For 10 crystals of space group Immm, the table gives the Fermi velocity, density of states near the Fermi level and mean nearest-neighbour distance. The calculations used LDA as implemented in GPAW. Mean atomic masses are taken from the formulas, not from the calculations.

| crystal | mean Fermi velocity (×10⁵ m/s) | mean atomic mass (u) | DOS within 0.2 eV of the Fermi level (states/eV per atom) | mean nearest-neighbour distance (Å) |
|---|---|---|---|---|
| MgAg2 | 12.3 | 80.02 | 0.3 | 2.8129 |
| GaSb | 12.3 | 95.74 | 0.4 | 2.8019 |
| Cu2Pt | 6.6 | 107.39 | 0.4 | 2.5616 |
| NiCu2 | 4.9 | 61.93 | 0.5 | 2.4529 |
| TaPd2 | 5.4 | 131.26 | 0.6 | 2.7431 |
| Pt2Mo | 5.6 | 162.04 | 0.6 | 2.6946 |
| NbPd2 | 5.8 | 101.92 | 0.6 | 2.7540 |
| VPt2 | 4.8 | 147.03 | 0.7 | 2.6532 |
| VPd2 | 4.1 | 87.93 | 0.8 | 2.6409 |
| VNi2 | 3.7 | 56.11 | 0.8 | 2.4612 |

Where the Fermi velocity is higher, the mean nearest-neighbour distance is usually larger too. An exception is Cu2Pt. Its Fermi velocity is higher than that of TaPd2 (6.6 ×10⁵ m/s against 5.4 ×10⁵ m/s), but its mean nearest-neighbour distance is smaller: 2.5616 Å against 2.7431 Å. The largest mean nearest-neighbour distance in the table is that of MgAg2, 2.8129 Å. The smallest is that of NiCu2, 2.4529 Å.